For 6 crystals of space group P-3m1 that contain antimony we calculated the c-axis lattice thermal conductivity at 300 K, band gap and elastic constant C13 with PBEsol, using VASP 6.6.1, and the results are collected in the following table.

| crystal | c-axis lattice thermal conductivity at 300 K (W/(m K)) | band gap (eV) | C13 (GPa) |
|---|---|---|---|
| Ca3Sb2 | 2.15 | 0.34 | 29 |
| NaLi2LaSb2 | 2.66 | 0.24 | 21 |
| BaCa2Sb2 | 2.90 | 1.09 | 23 |
| SrMg2Sb2 | 6.15 | 0.85 | 23 |
| BaMg2Sb2 | 5.88 | 0.80 | 23 |
| BaCaLi2Sb2 | 1.51 | 0.22 | 19 |

As a rule of thumb for this table, the band gap is larger in crystals whose c-axis lattice thermal conductivity at 300 K is higher. The tendency does not hold everywhere. Compare NaLi2LaSb2 and Ca3Sb2: the c-axis lattice thermal conductivity at 300 K is 2.66 W/(m K) for NaLi2LaSb2 and 2.15 W/(m K) for Ca3Sb2, while the band gap is 0.24 eV for NaLi2LaSb2 and 0.34 eV for Ca3Sb2, so the band gap of NaLi2LaSb2 is smaller. The band gap spans from 0.22 eV for BaCaLi2Sb2 to 1.09 eV for BaCa2Sb2.

It is well known that PBEsol usually underestimates band gaps compared with measurement.